Computed density of states near the Fermi level and Fermi velocity for crystals of two elements

Below are 15 crystals of two elements. The columns give their density of states near the Fermi level and Fermi velocity. These values come from LDA calculations in FLEUR. A separate relaxation with PBEsol gave the crystal structures. The mean atomic mass is not a calculated result. It follows from the formula.

| crystal | structure | DOS within 0.2 eV of the Fermi level (states/eV per atom) | mean Fermi velocity (×10⁵ m/s) | mean atomic mass (u) |
|---|---|---|---|---|
| CaSi | Cmcm | 0.466 | 3.69 | 34 |
| ScSi | Cmcm | 0.531 | 4.20 | 37 |
| TiCo | CsCl type | 1.378 | 3.16 | 53 |
| LiCd | Fd-3m | 0.328 | 10.29 | 60 |
| GaCo | CsCl type | 0.602 | 2.64 | 64 |
| NiMo3 | Cu3Au type | 0.802 | 5.44 | 87 |
| WC | wurtzite | 0.243 | 3.47 | 98 |
| TaAl | P4/mmm | 0.377 | 6.05 | 104 |
| WSi | Cmmm | 0.571 | 8.22 | 106 |
| InSb | CsCl type | 0.587 | 11.10 | 118 |
| TaMo2 | I4/mmm | 0.426 | 7.98 | 124 |
| LaI | NiAs type | 0.582 | 3.77 | 133 |
| TaMo | P4/nmm | 0.597 | 7.19 | 138 |
| TaRu | P4/mmm | 0.991 | 4.96 | 141 |
| PbSb | WC type | 0.555 | 11.12 | 164 |

TiCo has the highest density of states near the Fermi level in the table, at 1.378 states/eV per atom. WC has the lowest, at 0.243 states/eV per atom. The density of states near the Fermi level and the Fermi velocity seem unrelated in this set. InSb has a density of states near the Fermi level of 0.587 states/eV per atom, and TaMo one of 0.597 states/eV per atom. These are nearly equal. The Fermi velocity is 11.10 ×10⁵ m/s for InSb but 7.19 ×10⁵ m/s for TaMo.